### Table of density, volume per atom and formation energy for crystals that contain gallium

Calculated density, volume per atom and formation energy are given for 14 crystals that contain gallium. The calculations used LDA and were run in SIESTA.

| crystal | structure | density (g/cm³) | volume per atom (Å³) | formation energy (eV/atom) |
|---|---|---|---|---|
| Ga2Ge2Se5 | P-3m1 | 5.842 | 21.5 | -0.38 |
| Ga2SbAs | P3m1 | 5.513 | 25.3 | -0.18 |
| Ga4BiSbAsP | Cm | 5.862 | 25.3 | -0.13 |
| GaInN2 | R-3m | 8.175 | 10.8 | -0.33 |
| Ga3AsPN | P3m1 | 5.141 | 17.7 | -0.28 |
| AlGa4AsP4 | R3m | 4.106 | 20.4 | -0.42 |
| Ga3Sb2P | P3m1 | 5.271 | 25.4 | -0.15 |
| Al2Ga2SbN3 | Cm | 4.548 | 16.3 | -0.67 |
| Al3Ga2AsN4 | Imm2 | 4.670 | 12.5 | -1.06 |
| GaAgO2 | R-3m | 7.462 | 11.7 | -1.54 |
| Mg2GaAuS4 | I-42m | 4.311 | 21.4 | -0.99 |
| Ga3SbAs2 | I-4m2 | 5.470 | 24.3 | -0.23 |
| Ga2CdO4 | spinel | 6.669 | 11.2 | -2.01 |
| Mg2GaNi3 | R-3m | 6.249 | 13.0 | -0.36 |

There is a tendency for the volume per atom to be larger in crystals whose formation energy is higher, with some exceptions. GaInN2 and Mg2GaAuS4 do not follow this tendency. GaInN2 has the higher formation energy (-0.33 eV/atom against -0.99 eV/atom), but its volume per atom (10.8 Å³) is smaller than that of Mg2GaAuS4 (21.4 Å³). For the 5 crystals in the table that contain antimony, the volume per atom averages 23.3 Å³. The remaining crystals average 15.6 Å³.